Calculated density and volume per atom across crystals of three elements

For 11 crystals of three elements, we calculated density and volume per atom with PET-OMAD-S as implemented in UPET, and the results are collected below. Unlike the other columns, the mean atomic mass needs no calculation, since the formula fixes it.

```
crystal            density (g/cm³)  mean atomic mass (u)  volume per atom (Å³)
Pt8Si3Ge (P2/m)              15.28                143.13                  15.6
ScTlSe2 (R-3m)                6.78                101.82                  25.0
RbIn3Se2 (P6/mmm)             5.67                 97.98                  28.7
Pd2SiGe (P2_1)                8.82                 78.39                  14.8
Cd2SnO4 (Imma)                6.91                 58.22                  14.0
VRuN (P4/nmm)                 9.00                 55.34                  10.2
AlGa2P3 (Imm2)                3.55                 43.23                  20.2
ZrNF (P2_1/c)                 5.52                 41.41                  12.5
Mg4As2O9 (P-3c1)              4.34                 26.07                  10.0
Mg3Al2N4 (C2/c)               3.12                 20.32                  10.8
MgSiO3 (P2_1/c)               3.19                 20.08                  10.5
```

The volume per atom runs from 10.0 Å³ for Mg4As2O9 up to 28.7 Å³ for RbIn3Se2. The volume per atom and the mean atomic mass move in the same direction for most of these crystals, with a larger volume per atom generally meaning a higher mean atomic mass. The tendency does not hold for RbIn3Se2 and Pt8Si3Ge. The volume per atom is 28.7 Å³ for RbIn3Se2 and 15.6 Å³ for Pt8Si3Ge, while the mean atomic mass is 97.98 u and 143.13 u respectively, so the mean atomic mass of RbIn3Se2 is lower. Likewise, when we compare AlGa2P3 with Pd2SiGe, we see a larger volume per atom for AlGa2P3 (20.2 Å³ vs. 14.8 Å³) together with a lower mean atomic mass (43.23 u vs. 78.39 u). Averaged over the 3 crystals that contain magnesium, the volume per atom is 10.4 Å³, compared with 17.6 Å³ for the rest.